### Calculated formation energy, lattice parameter a and band gap of crystals of space group R-3m that contain tellurium

The table below gives calculated values of the formation energy, lattice parameter a and band gap for 8 crystals of space group R-3m that contain tellurium. All calculations used LDA as implemented in Quantum ESPRESSO.

| crystal | formation energy (eV/atom) | a (Å) | band gap (eV) |
|---|---|---|---|
| TlSbTe2 | -0.1875 | 4.385 | 0.000 |
| Sb2Te3 | -0.1171 | 4.254 | 0.000 |
| GaGeTe | -0.1978 | 4.012 | 0.000 |
| AgSbTe2 | -0.0684 | 4.242 | 0.000 |
| Pb2TeSe | -0.4424 | 4.388 | 0.295 |
| Pb4Te3Se | -0.4030 | 4.447 | 0.404 |
| LiSbTe2 | -0.4477 | 4.236 | 0.647 |
| NaSbTe2 | -0.4381 | 4.317 | 0.669 |

A larger band gap mostly goes together with a lower formation energy. One departure from this trend involves Pb4Te3Se and Pb2TeSe: although the band gap of Pb4Te3Se is larger (0.404 eV versus 0.295 eV), its formation energy, -0.4030 eV/atom, is higher than that of Pb2TeSe, -0.4424 eV/atom.